The table below lists the formation energy and maximum zone-centre phonon frequency without LO shift of 9 crystals that contain gallium, calculated with r2SCAN in GPAW. Calculations of this kind do not show whether all of these crystals can be made, and some exist only on paper.

| crystal | formation energy (eV/atom) | max. phonon at Γ, no LO shift (cm⁻¹) |
|---|---|---|
| LaGa6 (Pm-3m) | 0.2072 | 406 |
| GaSnTe2 (P4/mmm) | -0.1958 | 88 |
| AlGaIn2Sb4 (Amm2) | -0.2371 | 305 |
| Ga3Sb2As (I-4m2) | -0.2874 | 248 |
| AlGaIn2Te4 (I-42m) | -0.4130 | 317 |
| Ga3AlAs4 (Amm2) | -0.4965 | 368 |
| GaP (zinc blende) | -0.5084 | 368 |
| GaAlAs2 (P-4m2) | -0.5437 | 375 |
| ZnGaCuSe3 (Cm) | -0.6558 | 271 |

Across these crystals, maximum zone-centre phonon frequency without LO shift shows no clear dependence on formation energy. Maximum zone-centre phonon frequency without LO shift ranges from 88 cm⁻¹ for GaSnTe2 up to 406 cm⁻¹ for LaGa6.